For 10 crystals that contain silver, we calculated the density and mean nearest-neighbour distance with PBE as implemented in VASP 6.6.1. The mean atomic mass in the table is not a result of the calculations. It follows directly from the chemical formula.

| crystal | density (g/cm³) | mean atomic mass (u) | mean nearest-neighbour distance (Å) |
|---|---|---|---|
| AgBi3 (Cu3Au type) | 10.544 | 184 | 3.446 |
| AgAuHg2 (Heusler) | 14.376 | 177 | 2.981 |
| SrAg4Au (P-6m2) | 8.940 | 119 | 2.933 |
| Ag3As (P6_3/mmc) | 9.108 | 100 | 2.937 |
| K4AgAuBiSb (Cm) | 4.582 | 99 | 3.172 |
| In4Ag3AuI4N4 (C2) | 6.370 | 96 | 2.334 |
| LiInAg2 (Heusler) | 7.649 | 84 | 2.876 |
| LaAgSO (I-4m2) | 5.961 | 74 | 2.573 |
| Sr2TlAgO4 (P4/mmm) | 5.854 | 69 | 2.249 |
| ScAgO2 (R-3m) | 5.413 | 46 | 2.100 |

On the whole, the mean nearest-neighbour distance and the mean atomic mass rise together, with a larger mean nearest-neighbour distance mostly matching a higher mean atomic mass. A departure from this pattern appears for K4AgAuBiSb and SrAg4Au. The mean nearest-neighbour distance is larger for K4AgAuBiSb (3.172 Å) than for SrAg4Au (2.933 Å), yet the mean atomic mass is lower for K4AgAuBiSb (99 u) than for SrAg4Au (119 u).